**Effective hole mass, density and effective electron mass: calculated values for crystals that contain selenium**

The table lists the effective hole mass, density and effective electron mass of 9 crystals that contain selenium, calculated with LDA in SIESTA 5.4.2.

```
crystal          structure  hole mass (mₑ)  density (g/cm³)  electron mass (mₑ)
AlIn3Se4                Cm           0.156            5.197               0.088
GaAgSeS                 Cc           0.224            5.385               0.094
MgCd2Se3             I-4m2           0.259            4.994               0.103
Mg2Zn3CdTe2Se4          Cm           0.302            5.024               0.115
Al3AgAs2Se2          P-4m2           0.319            4.430               0.129
Al4Ga2In2Te3Se5         Pm           0.233            4.770               0.146
Zn4SeS3                 Pm           0.398            4.694               0.156
SrPbSe2               R-3m           0.283            6.540               0.196
Al3InSe4                Cm           0.306            4.194               0.378
```

As a rule, a larger effective hole mass goes with a lower density, though not in every case. Mg2Zn3CdTe2Se4 and Al4Ga2In2Te3Se5 run against this tendency. Although the effective hole mass of Mg2Zn3CdTe2Se4 is larger, 0.302 mₑ as against 0.233 mₑ, its density (5.024 g/cm³) is higher than that of Al4Ga2In2Te3Se5 (4.770 g/cm³).

Whether every crystal listed here can actually be made is not settled by such calculations, and some are known only on paper.